### Carbon interstitials in crystals that contain carbon and their calculated defect formation energy and maximum shift of a host atom

Each row is one of 10 carbon interstitials in crystals that contain carbon, and the columns give the defect formation energy and maximum shift of a host atom. The numbers are calculated, using MACE-MPA-0 as implemented in MACE.

| crystal | crystal structure | defect | defect formation energy (eV) | max. shift of a host atom (Å) |
|---|---|---|---|---|
| Nb10Si6C | P-31m | C interstitial, cell of 35 atoms | -0.924 | 0.1 |
| TiAlWC | P-3m1 | C interstitial, cell of 33 atoms | 0.806 | 0.2 |
| HfNb3C4 | R-3m | C interstitial, cell of 33 atoms | 4.481 | 0.4 |
| TaNbC2 | R-3m | C interstitial, cell of 29 atoms | 4.902 | 0.4 |
| Si7SnC8 | Pm | C interstitial, cell of 33 atoms | 3.428 | 0.6 |
| Zr2SnC | P6_3/mmc | C interstitial, cell of 33 atoms | 1.998 | 0.6 |
| SiC | P3m1 | C interstitial, cell of 41 atoms | 5.438 | 0.7 |
| ZnCdC2O6 | R-3 | C interstitial, cell of 41 atoms | 3.869 | 0.9 |
| Si3C | P3m1 | C interstitial, cell of 37 atoms | 0.395 | 1.0 |
| Hf2CO | R-3m | C interstitial, cell of 29 atoms | 0.582 | 2.0 |

Knowing the maximum shift of a host atom of a crystal here doesn't let you guess its defect formation energy. There is no clear pattern between them. Each defect is neutral, and its energy is given for atoms exchanged with the pure elements.